Calculated volume per atom, maximum zone-centre phonon frequency without LO shift and minimum optical phonon frequency of crystals that contain nitrogen

For 16 crystals that contain nitrogen, the volume per atom, maximum zone-centre phonon frequency without LO shift and minimum optical phonon frequency were calculated with PET-MAD-S 1.6. The calculations were run in UPET, and the results are collected in the table below. Unlike the other columns, the mean atomic mass comes from the formula alone.

| crystal | structure | mean atomic mass (u) | volume per atom (Å³) | max. phonon at Γ, no LO shift (cm⁻¹) | min. optical phonon at Γ (cm⁻¹) |
|---|---|---|---|---|---|
| NaAsIN | R3m | 59.70 | 19.76 | 385 | -129.65 |
| ScInN2 | I-42d | 46.95 | 15.11 | 597 | 139.15 |
| ZrTiN | Cmmm | 51.03 | 14.21 | 574 | 41.56 |
| Al2AsN | P4/mmm | 35.72 | 13.59 | 512 | -344.22 |
| AlB3Sb2N2 | Cm | 41.37 | 13.17 | 1234 | -47.97 |
| AlBAsN | P3m1 | 31.68 | 13.06 | 1131 | 26.67 |
| Hf2Ti3SiCN3 | Imm2 | 58.27 | 12.85 | 642 | 42.36 |
| YScInN3 | P3m1 | 48.45 | 12.81 | 611 | 112.11 |
| YAlGa2N4 | Cm | 38.92 | 12.73 | 744 | 117.54 |
| Zr2HfN3 | I4/mmm | 67.16 | 11.99 | 491 | 116.91 |
| YSc2Ga2N5 | I4mm | 38.83 | 11.59 | 677 | -145.88 |
| Al5Ga2AsN8 | P-42m | 28.83 | 11.10 | 763 | -197.25 |
| Sc2AlInN4 | I-4m2 | 35.97 | 10.97 | 624 | -160.53 |
| Ti3Mo3C2N4 | P-3m1 | 42.63 | 10.20 | 684 | 90.32 |
| ZrV3N4 | I4/mmm | 37.51 | 9.65 | 634 | -195.28 |
| Cu2HN | R3m | 35.53 | 9.46 | 2979 | -413.55 |

The minimum optical phonon frequency ranges from -413.55 cm⁻¹ for Cu2HN to 139.15 cm⁻¹ for ScInN2. Where the mean atomic mass is higher, the minimum optical phonon frequency is mostly higher too. NaAsIN and YAlGa2N4 run against this tendency. NaAsIN has the higher mean atomic mass (59.70 u against 38.92 u), yet its minimum optical phonon frequency is lower (-129.65 cm⁻¹ against 117.54 cm⁻¹). The mean atomic mass hardly separates YAlGa2N4 (38.92 u) from YSc2Ga2N5 (38.83 u). The minimum optical phonon frequency does, with 117.54 cm⁻¹ against -145.88 cm⁻¹. The table lists imaginary phonon frequencies as negative numbers. Wherever such a value appears, the structure is unstable in the form considered.